**Table of density and volume per atom for crystals of space group P4/mmm**

Below are 11 crystals of space group P4/mmm with their density and volume per atom. The values come from calculations with PBE, run in the unnamed plane-wave code. The mean atomic mass comes from the chemical formula, not from the calculations.

```
crystal  mean atomic mass (u)  density (g/cm³)  volume per atom (Å³)
Si2B2C                     18              2.8                  10.7
Ti4C                       41              3.3                  20.5
InFe2B                     59              6.8                  14.6
LiGeN                      31              4.1                  12.5
H                           1              0.2                   7.6
InAs                       95              6.8                  23.0
CdGeS2                     62              5.1                  20.4
KF                         29              2.8                  17.3
Lu4SiF                    124              8.5                  24.2
B                          11              2.1                   8.5
WGe5                       91              6.8                  22.2
```

Where the mean atomic mass is higher, the volume per atom is mostly larger as well. InFe2B and Ti4C go against this. The mean atomic mass of InFe2B is higher, 59 u against 41 u. Yet its volume per atom is smaller, 14.6 Å³ against 20.5 Å³. The 3 crystals that contain boron have a mean volume per atom of 11.3 Å³. The rest average 18.5 Å³. Of these crystals, Lu4SiF has the largest volume per atom, at 24.2 Å³. H has the smallest volume per atom, at 7.6 Å³.